### Computed data for point defects in crystals that contain nitrogen: substitution energy and density of states near the Fermi level

Listed below are the substitution energy and density of states near the Fermi level of 12 point defects in crystals that contain nitrogen. All values were calculated with LDA in VASP.

| crystal | crystal structure | defect | substitution energy (eV) | DOS within 0.4 eV of the Fermi level (states/eV per atom) |
|---|---|---|---|---|
| HfTi2CN2 | P-3m1 | W-doped, cell of 24 atoms | 2.357 | 0.31 |
| Zr2NbMoN4 | Pmm2 | Ta-doped, cell of 32 atoms | 0.222 | 0.38 |
| HfWN | P31m | B-doped, cell of 27 atoms | 2.549 | 0.32 |
| ZrHf2Ti2N5 | R3m | Sn-doped, cell of 40 atoms | 6.732 | 0.35 |
| Al2InAsN2 | I-4m2 | Zn-doped, cell of 30 atoms | -0.721 | 0.18 |
| YSc2N3 | P-3m1 | Hf-doped, cell of 24 atoms | -0.868 | 0.08 |
| HfTiN2 | P4/mmm | W-doped, cell of 32 atoms | 3.459 | 0.39 |
| CuC2S2N2 | – | Fe-doped, sheet, cell of 35 atoms | -1.607 | 0.34 |
| TaNbCN | R3m | B-doped, cell of 28 atoms | 0.170 | 0.32 |
| Hf3CN2 | P-3m1 | Si-doped, cell of 24 atoms | 4.272 | 0.28 |
| HfTaN2 | P-6m2 | O-doped, cell of 36 atoms | -0.966 | 0.32 |
| TaNbVN3 | P3m1 | S-doped, cell of 24 atoms | 2.252 | 0.18 |

W-doped HfTiN2 has the highest density of states near the Fermi level in the table (0.39 states/eV per atom), and Hf-doped YSc2N3 has the lowest density of states near the Fermi level (0.08 states/eV per atom). In this set, the substitution energy does not follow the density of states near the Fermi level in any clear way. The 3 crystals that contain titanium have a mean density of states near the Fermi level of 0.35 states/eV per atom, the others one of 0.27 states/eV per atom.